### Calculated volume per atom, minimum optical phonon frequency and maximum zone-centre phonon frequency without LO shift for crystals of four elements

The table lists volume per atom, minimum optical phonon frequency and maximum zone-centre phonon frequency without LO shift for 12 crystals of four elements, all calculated with HSE06 in the unnamed code.

```json
[
  {"crystal": "Mg2GaAgTe4", "structure": "I-42m", "volume per atom (Å³)": 32.3, "min. optical phonon at Γ (cm⁻¹)": 41, "max. phonon at Γ, no LO shift (cm⁻¹)": 259},
  {"crystal": "Zn2AlAgTe4", "structure": "I-42m", "volume per atom (Å³)": 29.9, "min. optical phonon at Γ (cm⁻¹)": 45, "max. phonon at Γ, no LO shift (cm⁻¹)": 314},
  {"crystal": "SiGePb6O2", "structure": "P4/mmm", "volume per atom (Å³)": 24.4, "min. optical phonon at Γ (cm⁻¹)": -86, "max. phonon at Γ, no LO shift (cm⁻¹)": 361},
  {"crystal": "Ga2Cu2Se3S", "structure": "C2", "volume per atom (Å³)": 21.3, "min. optical phonon at Γ (cm⁻¹)": 66, "max. phonon at Γ, no LO shift (cm⁻¹)": 335},
  {"crystal": "Zr4PdPt3Ge4", "structure": "P-43m", "volume per atom (Å³)": 19.3, "min. optical phonon at Γ (cm⁻¹)": 105, "max. phonon at Γ, no LO shift (cm⁻¹)": 246},
  {"crystal": "La2TiInO6", "structure": "R-3", "volume per atom (Å³)": 13.2, "min. optical phonon at Γ (cm⁻¹)": 25, "max. phonon at Γ, no LO shift (cm⁻¹)": 689},
  {"crystal": "BaNaNb2O6", "structure": "P4/mmm", "volume per atom (Å³)": 12.9, "min. optical phonon at Γ (cm⁻¹)": 54, "max. phonon at Γ, no LO shift (cm⁻¹)": 739},
  {"crystal": "InP2BrO4", "structure": "P4/mmm", "volume per atom (Å³)": 12.8, "min. optical phonon at Γ (cm⁻¹)": -466, "max. phonon at Γ, no LO shift (cm⁻¹)": 641},
  {"crystal": "KSrNb2O6", "structure": "P4/mmm", "volume per atom (Å³)": 12.8, "min. optical phonon at Γ (cm⁻¹)": 104, "max. phonon at Γ, no LO shift (cm⁻¹)": 755},
  {"crystal": "LuScV2O8", "structure": "I-4m2", "volume per atom (Å³)": 12.2, "min. optical phonon at Γ (cm⁻¹)": 109, "max. phonon at Γ, no LO shift (cm⁻¹)": 964},
  {"crystal": "Ca2ScRuO6", "structure": "Fm-3m", "volume per atom (Å³)": 12.2, "min. optical phonon at Γ (cm⁻¹)": -219, "max. phonon at Γ, no LO shift (cm⁻¹)": 895},
  {"crystal": "Hf2SiGeO8", "structure": "I-4m2", "volume per atom (Å³)": 11.2, "min. optical phonon at Γ (cm⁻¹)": 137, "max. phonon at Γ, no LO shift (cm⁻¹)": 993}
]
```

Range of volume per atom: from 11.2 Å³ for Hf2SiGeO8 up to 32.3 Å³ for Mg2GaAgTe4. Most crystals with a larger volume per atom have a lower maximum zone-centre phonon frequency without LO shift, but the trend is not strict. Zn2AlAgTe4 goes against this: its volume per atom is larger than that of Zr4PdPt3Ge4 (29.9 Å³ against 19.3 Å³), yet its maximum zone-centre phonon frequency without LO shift of 314 cm⁻¹ is higher than the 246 cm⁻¹ of Zr4PdPt3Ge4. The 8 crystals that contain oxygen have a mean volume per atom of 14.0 Å³, the others one of 25.7 Å³. Any negative frequency in the table above is an imaginary mode, so the structure is not stable as it stands.